For 7 oxygen vacancies, the maximum gap near the Fermi level, maximum shift of a host atom and outward shift of the neighbours were calculated with PBEsol in VASP and are given below.

| crystal | crystal structure | defect | max. gap near the Fermi level (eV) | max. shift of a host atom (Å) | mean outward shift of neighbours (Å) |
|---|---|---|---|---|---|
| ZrHfTeO3 | – | O vacancy (site 3 of 3), sheet, cell of 23 atoms | 0.59 | 0.04 | 0.002 |
| MgZnO2 | Cm | O vacancy (site 1 of 6), cell of 35 atoms | 1.61 | 0.29 | -0.044 |
| Al2GaInO6 | R3 | O vacancy (site 2 of 2), cell of 39 atoms | 1.83 | 0.30 | 0.000 |
| MgAlInO4 | Imma | O vacancy (next to 2 Al, 1 In and 1 Mg), cell of 27 atoms | 2.01 | 0.71 | -0.009 |
| ZrHfTi2O8 | I-4m2 | O vacancy (site 1 of 2), cell of 35 atoms | 2.75 | 0.21 | -0.023 |
| LiBO2 | P2_1/c | O vacancy (4-fold site), cell of 31 atoms | 2.89 | 0.13 | -0.121 |
| ZrTiO4 | Pmc2_1 | O vacancy (next to 2 Ti and 1 Zr), cell of 23 atoms | 3.04 | 0.20 | 0.038 |

The O vacancy in ZrTiO4 marks the upper end of the maximum gap near the Fermi level range with 3.04 eV, and the O vacancy in ZrHfTeO3 the lower end with 0.59 eV. Sorting by maximum gap near the Fermi level leaves the maximum shift of a host atom without a recognizable pattern.